The values in this table are band gaps for 12 crystals that contain zinc, calculated in VASP at the PBE+U level. All structures used here come from an earlier relaxation with PBEsol. The average atomic mass is just a consequence of the composition, so it is not an output of the calculations.

| crystal | structure | mean atomic mass (u) | band gap (eV) |
|---|---|---|---|
| ZnCoPb2Se4 | P4/mmm | 106.82 | 0.0 |
| Zn2TeSe | Pmn2_1 | 84.33 | 1.1 |
| Zn2TeSe | Pmc2_1 | 84.33 | 1.3 |
| Zn2TeSe | P3m1 | 84.33 | 0.7 |
| ZnCoPb2S4 | P4/mmm | 83.37 | 0.0 |
| ZnCoPb2O4 | P4/mmm | 75.34 | 0.0 |
| ZnSe | wurtzite | 72.18 | 1.8 |
| Zn2SeS | Cm | 60.45 | 2.1 |
| ZnCu3O4 | Pmmm | 40.00 | 0.0 |
| TiZn4SiO8 | F-43m | 33.25 | 3.0 |
| TiZnO3 | R-3 | 32.25 | 3.6 |
| Ca3ZnF8 | Cmmm | 28.13 | 6.3 |

Averaged over the 3 entries that contain lead, the band gap is 0.0 eV, compared with 2.2 eV for the remaining ones. The band gap and the mean atomic mass broadly run in opposite directions here. A larger band gap usually means a lower mean atomic mass, though not in every case. An example that does not fit is Zn2TeSe (Pmc2_1) against ZnCu3O4: 1.3 eV against 0.0 eV in band gap, but 84.33 u against 40.00 u in mean atomic mass, so the mean atomic mass of Zn2TeSe (Pmc2_1) is higher.